For 8 crystals that contain mercury, band gaps were computed with LDA, using ABINIT, and are collected below. Relaxation of the structures was done separately, with r2SCAN, ahead of these runs. The mean atomic mass is not a calculated result but follows directly from the formula.

\begin{tabular}{lrr}
\hline
crystal & band gap (eV) & mean atomic mass (u) \\
\hline
K4HgP2 (R-3m) & 0.81 & 59.85 \\
HgF2 (fluorite) & 0.69 & 79.53 \\
Cs4HgP2 (R-3m) & 0.56 & 113.45 \\
Hg3PbS4 (P-43m) & 0.53 & 117.15 \\
HgPbS2 (P-4m2) & 0.38 & 117.98 \\
HgPb3S4 (P-43m) & 0.00 & 118.80 \\
Hg3SeS2 (P3m1) & 0.00 & 124.14 \\
HgS (zinc blende) & 0.00 & 116.33 \\
\hline
\end{tabular}

Similar mean atomic mass does not mean similar band gap here. Hg3PbS4 (117.15 u) and HgS (116.33 u) reach 0.53 eV and 0.00 eV respectively. Set side by side, mean atomic mass and band gap mostly run against each other, a higher mean atomic mass going with a smaller band gap. Compared with HgS, HgPbS2 has a higher mean atomic mass, 117.98 u against 116.33 u, and nevertheless a larger band gap, 0.38 eV against 0.00 eV. Mean band gap: 0.18 eV for the 5 crystals that contain sulfur, 0.69 eV for all others.

Compared with measured band gaps, those from LDA are usually smaller.